### Band gap, effective hole mass and effective electron mass of crystals that contain tellurium: calculated values

I calculated the band gap, effective hole mass and effective electron mass of 11 crystals that contain tellurium with r2SCAN, using GPAW, and the values are collected below. All structures come from an earlier relaxation with PBEsol. The mean atomic mass is not a calculated result but follows from the formula.

```
crystal             band gap (eV)  mean atomic mass (u)  hole mass (mₑ)  electron mass (mₑ)
HgCdTe2 (P3m1)               0.34                 142.1           0.096                0.03
CdTe (wurtzite)              1.30                 120.0           0.251                0.10
MgGaInTe4 (I-4)              1.58                 102.7           0.300                0.44
CuTeCN (R3m)                 1.49                  54.3           0.334                0.65
RbYTe2 (R-3m)                1.60                 107.4           0.358                0.47
Mg3Zn2CdTe6 (P3m1)           1.69                  90.1           0.399                0.15
Li2AlGaTe4 (I-4)             2.02                  77.6           0.416                0.49
CaGaInTe4 (I-4)              0.98                 105.0           0.489                0.26
Li8Te3S (Pm-3m)              2.83                  39.2           0.526                0.34
Cs2TeBr3Cl3 (Fmm2)           2.34                  82.2           1.462                0.51
Cs2TeI3Cl3 (R3m)             2.08                  97.8           1.468                0.48
```

Cs2TeI3Cl3 has the largest effective hole mass in the table (1.468 mₑ), and HgCdTe2 has the smallest effective hole mass (0.096 mₑ). As a tendency, I see a larger band gap in the crystals whose effective hole mass is larger.

One exception is CaGaInTe4: its effective hole mass is larger than that of MgGaInTe4 (0.489 mₑ against 0.300 mₑ), yet its band gap is smaller (0.98 eV against 1.58 eV). Cs2TeI3Cl3 likewise does not follow the tendency when compared with Li8Te3S. Its effective hole mass is larger (1.468 mₑ versus 0.526 mₑ), but its band gap is smaller (2.08 eV versus 2.83 eV). Split by whether they contain cadmium, the crystals give mean effective hole masses of 0.249 mₑ (the 3 that do) and 0.669 mₑ (the rest).

These calculations do not show whether all of these crystals can be made, and some of them exist only on paper.